### Density, maximum zone-centre phonon frequency without LO shift and volume per atom calculated for crystals of space group I4/mmm

For 6 crystals of space group I4/mmm, the density, maximum zone-centre phonon frequency without LO shift and volume per atom were computed at the MACE-MPA-0 level with MACE 0.3.16. The results are collected in the table. Mean atomic masses are obtained from the formulas alone and were not calculated.

```
crystal     density (g/cm³)  max. phonon at Γ, no LO shift (cm⁻¹)  mean atomic mass (u)  volume per atom (Å³)
Co2Ni3Si10            4.818                                359.76                    38                  13.2
Ca3SeO2               3.399                                392.41                    39                  18.8
Co2Pd3Si10            5.317                                352.62                    48                  14.9
V7Ni                  6.612                                262.76                    52                  13.0
Co2Pt3Si10            7.279                                339.04                    66                  15.0
CaReBiSb              9.246                                151.48                   139                  25.0
```

The maximum zone-centre phonon frequency without LO shift ranges from 151.48 cm⁻¹ for CaReBiSb to 392.41 cm⁻¹ for Ca3SeO2. The maximum zone-centre phonon frequency without LO shift is mostly lower where the density is higher. An exception is formed by Co2Pt3Si10 and V7Ni: the density of Co2Pt3Si10 (7.279 g/cm³) is higher than that of V7Ni (6.612 g/cm³), yet its maximum zone-centre phonon frequency without LO shift (339.04 cm⁻¹) is higher than that of V7Ni (262.76 cm⁻¹).